The band gaps of crystals that contain nitrogen, calculated

Calculated values of band gaps follow for 11 crystals that contain nitrogen. Method: PBEsol. Program: VASP. The structures had been relaxed beforehand with r2SCAN. Mean atomic mass is not a calculated result. It follows from the formula. Calculations with PBEsol usually give band gaps below the measured ones. Some of these crystals exist only on paper. Calculations of this sort do not show whether they can all be made.

```
crystal     structure  mean atomic mass (u)  band gap (eV)
AlGa3In2N6       P3m1                 45.82          0.532
Sc3AlGaN5        Cmcm                 30.16          0.275
Li2HN             R3m                  7.22          2.618
NbN            I4_1md                 53.46          0.282
TaNb2N3          Immm                 68.13          0.000
K2HN              R3m                 23.30          0.569
Cu2HN             R3m                 35.53          0.000
TaNb5N6          P3m1                 60.79          0.000
Ge3N4           Fd-3m                 39.13          2.130
Nb2RuN3         P-3m1                 54.82          0.000
Ti4W2CN         P-3m1                 73.15          0.000
```

Among the crystals, the 4 that contain niobium average 0.070 eV in band gap. The others average 0.875 eV. A larger band gap tends to go with a lower mean atomic mass, though not in every case. NbN and Cu2HN are an exception. The band gap of NbN, 0.282 eV, exceeds that of Cu2HN, 0.000 eV, yet the mean atomic mass of NbN is higher: 53.46 u against 35.53 u.